# Calculated longitudinal speed of sound, mean nearest-neighbour distance, shear modulus and bulk modulus of crystals of space group C2

The table below lists the calculated longitudinal speed of sound, mean nearest-neighbour distance, shear modulus and bulk modulus of 12 crystals of space group C2, obtained with Stillinger-Weber in LAMMPS.

| crystal | longitudinal speed of sound (km/s) | mean nearest-neighbour distance (Å) | shear modulus (GPa) | bulk modulus (GPa) |
|---|---|---|---|---|
| Cd2Hg3Te4Se | 3.1 | 2.72 | 17.61 | 44.26 |
| ZnCd4Hg3Te8 | 3.2 | 2.75 | 17.97 | 43.96 |
| Zn3Cd4HgTe8 | 3.4 | 2.70 | 19.51 | 46.49 |
| ZnCd2Te3 | 3.5 | 2.71 | 20.29 | 46.23 |
| Cd4Hg2Te4SeS | 3.4 | 2.69 | 20.59 | 46.91 |
| Zn4Hg2Te4SeS | 3.6 | 2.55 | 20.85 | 57.70 |
| Zn3Cd6HgTe8Se2 | 3.5 | 2.67 | 20.99 | 47.56 |
| Cd2HgTeSeS | 3.6 | 2.62 | 23.81 | 50.48 |
| Zn4Te2SeS | 4.9 | 2.47 | 32.87 | 82.14 |
| Zn6Te2Se3S | 4.8 | 2.46 | 33.03 | 75.80 |
| Cd6TeS5 | 4.6 | 2.55 | 36.29 | 57.54 |
| Zn2Cd4TeS5 | 4.8 | 2.46 | 36.90 | 66.00 |

Looking down the table, the crystals with a larger mean nearest-neighbour distance mostly show a lower bulk modulus. Still, there are departures from the trend, such as Zn4Te2SeS and Zn2Cd4TeS5. Here Zn4Te2SeS has the larger mean nearest-neighbour distance, at 2.47 Å against 2.46 Å, while its bulk modulus is higher, at 82.14 GPa against 66.00 GPa.